## Surface energy and mean nearest-neighbour distance for films that contain tin

The table below lists the surface energy and mean nearest-neighbour distance of 11 films that contain tin, calculated with SevenNet-0 in SevenNet 0.13.0.

\begin{tabular}{lrrrr}
\hline
crystal & crystal structure & film & surface energy (J/m²) & mean nearest-neighbour distance (Å) \\
\hline
Sn3Te2Se(10-10) & P-3m1 & 3.8 Å & 0.3 & 2.9179 \\
Li3ZnSn(11-20) & R3m & 9.1 Å & 0.5 & 2.7126 \\
NiCu2Sn(010) & P2\_1/m & 6.4 Å & 0.9 & 2.5519 \\
Si2GeSnC2(010) & Cm & 5.1 Å & 0.9 & 1.9790 \\
GeSnO4(001) & P2\_1/c & 5.1 Å & 1.1 & 1.8814 \\
HfSnO4(010) & Cmmm & 13.8 Å & 1.1 & 2.0350 \\
Ni3Sn(0001) & P6\_3/mmc & 10.5 Å & 1.2 & 2.5357 \\
SnAs(001) & rock salt & 14.3 Å & 0.2 & 2.8148 \\
NiAuSn8(010) & C222 & 5.8 Å & 0.1 & 2.7149 \\
Cu3Sn(10-10) & P6\_3/mmc & 9.7 Å & 0.7 & 2.5809 \\
SnSiO4(100) & P-42\_1m & 9.1 Å & 0.7 & 1.7702 \\
\hline
\end{tabular}

The highest surface energy in the table belongs to Ni3Sn(0001) (1.2 J/m²), and the lowest to NiAuSn8(010) (0.1 J/m²). The surface energy and the mean nearest-neighbour distance broadly move in opposite directions. Crystals with a higher surface energy mostly have a smaller mean nearest-neighbour distance. One departure from the trend: Ni3Sn(0001) has a higher surface energy than SnSiO4(100) (1.2 J/m² versus 0.7 J/m²), while its mean nearest-neighbour distance is larger (2.5357 Å versus 1.7702 Å). Likewise, Sn3Te2Se(10-10) has a higher surface energy than NiAuSn8(010) (0.3 J/m² compared with 0.1 J/m²), while the mean nearest-neighbour distance of Sn3Te2Se(10-10), 2.9179 Å, is larger than the 2.7149 Å found for NiAuSn8(010).